## Tin-doped crystals: substitution energy, distance to the site's neighbours and change in volume per atom

Calculated with PET-OMat-S in UPET 0.3.1: substitution energy, distance to the site's neighbours and change in volume per atom of 10 tin-doped crystals.

| crystal | crystal structure | defect | substitution energy (eV) | mean distance to neighbours (Å) | change in volume (%) |
|---|---|---|---|---|---|
| SrAgBiSe3 | P2_1/m | Sn-doped, cell of 24 atoms | 0.2 | 2.99 | -0.09 |
| HfNbAl6 | C2/m | Sn-doped, cell of 24 atoms | 0.6 | 2.95 | 1.73 |
| Al2SbAs | R3m | Sn-doped, cell of 32 atoms | 0.9 | 2.77 | 1.65 |
| GaAlAs2 | Pmn2_1 | Sn-doped, cell of 32 atoms | 1.2 | 2.65 | 1.84 |
| Ga7Sb6As | R3m | Sn-doped, cell of 42 atoms | 0.6 | 2.64 | -0.04 |
| Al3AsPN | Imm2 | Sn-doped, cell of 30 atoms | 1.5 | 2.53 | 1.70 |
| AlIn2N3 | P3m1 | Sn-doped, cell of 36 atoms | 2.9 | 2.21 | 2.47 |
| ZrTi2N3 | P-3m1 | Sn-doped, cell of 24 atoms | 6.4 | 2.19 | 2.73 |
| BaBiO3 | R-3 | Sn-doped, cell of 30 atoms | -1.6 | 2.12 | -2.44 |
| Ba2ZrTiO6 | P4mm | Sn-doped, cell of 40 atoms | 4.5 | 2.08 | 0.59 |

Change in volume per atom and substitution energy tend to rise together. A larger change in volume per atom usually comes with a higher substitution energy. Against the trend, Sn-doped HfNbAl6 has a larger change in volume per atom than Sn-doped Ba2ZrTiO6, 1.73 % against 0.59 %, and a substitution energy that is lower, 0.6 eV against 4.5 eV. The change in volume per atom ranges from -2.44 % for Sn-doped BaBiO3 to 2.73 % for Sn-doped ZrTi2N3.

Each defect is neutral, and its energy counts atoms exchanged with the pure elements.